Listed below are surface energy and density of states near the Fermi level of 11 films with (11-20) faces. Every value was calculated with PBEsol using Quantum ESPRESSO.

| crystal | crystal structure | film | surface energy (J/m²) | DOS within 0.2 eV of the Fermi level (states/eV per atom) |
|---|---|---|---|---|
| HfTiC(11-20) | R3m | 6.3 Å | 3.0 | 0.971 |
| TiRh(11-20) | WC type | 7.1 Å | 2.0 | 1.505 |
| Si2GeC(11-20) | R3m | 8.8 Å | 1.2 | 0.274 |
| ZnCu(11-20) | R-3m | 3.9 Å | 1.5 | 0.447 |
| YSc(11-20) | WC type | 13.8 Å | 1.2 | 1.952 |
| AlCo(11-20) | R-3m | 8.0 Å | 2.1 | 0.934 |
| MgBC(11-20) | P-6m2 | 10.0 Å | 1.7 | 0.200 |
| BaHfO2(11-20) | R3m | 7.3 Å | 0.2 | 0.671 |
| TaNbN2(11-20) | P-6m2 | 8.9 Å | 2.9 | 0.375 |
| TaNbC2(11-20) | P-6m2 | 7.4 Å | 2.5 | 0.528 |
| Al6Ni(11-20) | R-3m | 7.0 Å | 1.3 | 0.448 |

With 3.0 J/m², HfTiC(11-20) has the highest surface energy in the table, while BaHfO2(11-20) has the lowest, 0.2 J/m². Comparing the surface energy with the density of states near the Fermi level row by row gives no clear pattern.